Table of crystals of space group C222 with their lattice parameter c and mean nearest-neighbour distance

Calculations with vdW-DF-cx, run in SIESTA, provide the lattice parameter c and mean nearest-neighbour distance of the 15 crystals of space group C222 in the table below. The formula alone fixes the mean atomic mass, so this column does not depend on the calculations.

```json
[
  {"crystal": "Si2GeO6", "c (Å)": 5.706, "mean nearest-neighbour distance (Å)": 1.6465, "mean atomic mass (u)": 24.98},
  {"crystal": "HfSi2O6", "c (Å)": 5.995, "mean nearest-neighbour distance (Å)": 1.6689, "mean atomic mass (u)": 36.74},
  {"crystal": "Si2SnO6", "c (Å)": 5.883, "mean nearest-neighbour distance (Å)": 1.6723, "mean atomic mass (u)": 30.10},
  {"crystal": "TiGe2O6", "c (Å)": 6.114, "mean nearest-neighbour distance (Å)": 1.7657, "mean atomic mass (u)": 32.12},
  {"crystal": "Ti2GeO6", "c (Å)": 6.211, "mean nearest-neighbour distance (Å)": 1.7802, "mean atomic mass (u)": 29.37},
  {"crystal": "Zr2HfTiO8", "c (Å)": 5.586, "mean nearest-neighbour distance (Å)": 2.0119, "mean atomic mass (u)": 44.73},
  {"crystal": "Zn5TeSeS3", "c (Å)": 5.639, "mean nearest-neighbour distance (Å)": 2.4113, "mean atomic mass (u)": 62.97},
  {"crystal": "CoNiSn8", "c (Å)": 6.153, "mean nearest-neighbour distance (Å)": 2.6999, "mean atomic mass (u)": 106.73},
  {"crystal": "CoCuSn8", "c (Å)": 6.298, "mean nearest-neighbour distance (Å)": 2.7106, "mean atomic mass (u)": 107.22},
  {"crystal": "CoAgSn8", "c (Å)": 6.446, "mean nearest-neighbour distance (Å)": 2.7200, "mean atomic mass (u)": 111.65},
  {"crystal": "NiCuSn8", "c (Å)": 6.349, "mean nearest-neighbour distance (Å)": 2.7344, "mean atomic mass (u)": 107.19},
  {"crystal": "NiPdSn8", "c (Å)": 6.375, "mean nearest-neighbour distance (Å)": 2.7376, "mean atomic mass (u)": 111.48},
  {"crystal": "NiAgSn8", "c (Å)": 6.501, "mean nearest-neighbour distance (Å)": 2.7458, "mean atomic mass (u)": 111.62},
  {"crystal": "NiAuSn8", "c (Å)": 6.496, "mean nearest-neighbour distance (Å)": 2.7473, "mean atomic mass (u)": 120.53},
  {"crystal": "CuAuSn8", "c (Å)": 6.550, "mean nearest-neighbour distance (Å)": 2.8131, "mean atomic mass (u)": 121.02}
]
```

Of all entries, CuAuSn8 has the largest mean nearest-neighbour distance, at 2.8131 Å, and Si2GeO6 the smallest mean nearest-neighbour distance, at 1.6465 Å. When we move to crystals whose mean atomic mass is higher, the mean nearest-neighbour distance mostly becomes larger too. Compare HfSi2O6 with Ti2GeO6: the mean atomic mass is 36.74 u for HfSi2O6 and 29.37 u for Ti2GeO6, while the mean nearest-neighbour distance is 1.6689 Å and 1.7802 Å. So the crystal with the higher mean atomic mass here has the smaller mean nearest-neighbour distance. Each step down the group raises the mean nearest-neighbour distance, as the series NiCuSn8 2.7344 Å, NiAgSn8 2.7458 Å, NiAuSn8 2.7473 Å shows.